# Crystals that contain tellurium: band gap and mean nearest-neighbour distance

For 13 crystals that contain tellurium, we calculated the band gap and mean nearest-neighbour distance with RPBE+D3 as implemented in VASP 6.6.1. Unlike the other columns, the mean atomic mass was not calculated but taken from the formula.

| crystal | band gap (eV) | mean nearest-neighbour distance (Å) | mean atomic mass (u) |
|---|---|---|---|
| BiSbTeSe2 (R3m) | 0.54 | 2.93 | 123.26 |
| Mg2Zn4Te3Se3 (P3m1) | 0.80 | 2.55 | 77.49 |
| Bi2Te2Se (P2/m) | 0.49 | 3.00 | 150.43 |
| Mg2Hg4Te3Se3 (P3m1) | 0.00 | 2.70 | 122.56 |
| Ga2TeSe (R3m) | 0.40 | 2.53 | 86.50 |
| Al2TeSe (R3m) | 1.16 | 2.56 | 65.13 |
| MgZn2CdTe4 (Pm) | 1.13 | 2.71 | 97.23 |
| CdTe (wurtzite) | 0.81 | 2.85 | 120.00 |
| Cd3HgTe4 (P-43m) | 0.34 | 2.85 | 131.03 |
| AlGaCdTe4 (I-4) | 1.49 | 2.68 | 102.79 |
| Al2CdTe4 (I-4) | 1.79 | 2.67 | 96.68 |
| Li2Te (antifluorite) | 2.58 | 2.79 | 47.16 |
| Bi2TeSeS (Pm) | 0.58 | 2.91 | 131.32 |

Across the table, the mean nearest-neighbour distance spans from 2.53 Å for Ga2TeSe up to 3.00 Å for Bi2Te2Se. There is a tendency for the mean atomic mass to be higher where the mean nearest-neighbour distance is larger. Li2Te and Al2CdTe4 run against this tendency. Li2Te has the larger mean nearest-neighbour distance of the two (2.79 Å against 2.67 Å), yet its mean atomic mass is lower (47.16 u against 96.68 u).